Calculated band gaps of crystals of space group Pn-3m

For this exercise we took 6 crystals of space group Pn-3m and calculated their band gaps with LAK, using VASP 6.6.1. The results are in the table. Note for beginners: the mean atomic mass was obtained from the chemical formula alone, not from the calculations.

```
crystal	band gap (eV)	mean atomic mass (u)
Hg2S	0.000	144.4
Au2S	2.428	142.0
In2O	0.000	81.9
Zn3As2	0.000	69.2
Cu2Se	1.924	68.7
Cu2O	0.808	47.7
```

We compared Hg2S and Au2S, which had nearly the same mean atomic mass: 144.4 u and 142.0 u. Their band gap came out clearly different, at 0.000 eV and 2.428 eV. In this set of crystals, the mean atomic mass told us little about the band gap. We saw no clear pattern between them.